This file holds Young's modulus and mean nearest-neighbour distance for 10 crystals that contain hafnium. The values come from PET-MAD-S 1.6 calculations run in UPET 0.3.1.

```
crystal        structure  Young's modulus (GPa)  mean nearest-neighbour distance (Å)
HfNb3N4             C2/m                 457.41                                 2.24
ZrHfNb2N4          P-6m2                 428.37                                 2.23
Hf2Ti2C3N            R3m                 422.00                                 2.21
HfMo2N3             C2/m                 418.24                                 2.18
Zr6Hf2C3N5            C2                 375.18                                 2.29
HfTa2C3             Immm                 364.78                                 2.24
HfNbC2             P-6m2                 322.37                                 2.27
HfWSiC               R3m                 235.06                                 2.29
ZrHfTi2Si2Ge2         Pm                 197.54                                 2.57
Hf3SnTeSe2S5          Cm                  65.41                                 2.60
```

As a rule of thumb, a larger mean nearest-neighbour distance comes with a lower Young's modulus in this table. Some crystals do not follow it. Compare HfNb3N4 and HfMo2N3. HfNb3N4 has the larger mean nearest-neighbour distance, 2.24 Å against 2.18 Å. But its Young's modulus is higher, 457.41 GPa against 418.24 GPa. 5 crystals in the table contain nitrogen. Their mean Young's modulus is 420.24 GPa, against 237.03 GPa for the rest.